# Bulk modulus and minimum direct gap of crystals that contain germanium

For 6 crystals that contain germanium, we compute the bulk modulus and minimum direct gap with LAK, using VASP, and collect the results in the table below.

| crystal | structure | bulk modulus (GPa) | minimum direct gap (eV) |
|---|---|---|---|
| TiGeO3 | cubic perovskite | 187 | 2.62 |
| GeTe | rock salt | 43 | 0.21 |
| HfSi2GeO8 | Immm | 266 | 3.34 |
| Zr3GeO8 | P-43m | 228 | 4.50 |
| Si3Ge | P-4m2 | 90 | 1.28 |
| ZrGeO3 | cubic perovskite | 165 | 2.18 |

Of all the crystals here, HfSi2GeO8 shows the highest bulk modulus, at 266 GPa, while GeTe shows the lowest bulk modulus, at 43 GPa. As a rule, the table shows a larger minimum direct gap for crystals whose bulk modulus is higher. The trend breaks for HfSi2GeO8 and Zr3GeO8. Although the bulk modulus of HfSi2GeO8 is higher (266 GPa, compared with 228 GPa for Zr3GeO8), the minimum direct gap of HfSi2GeO8 is smaller (3.34 eV, compared with 4.50 eV).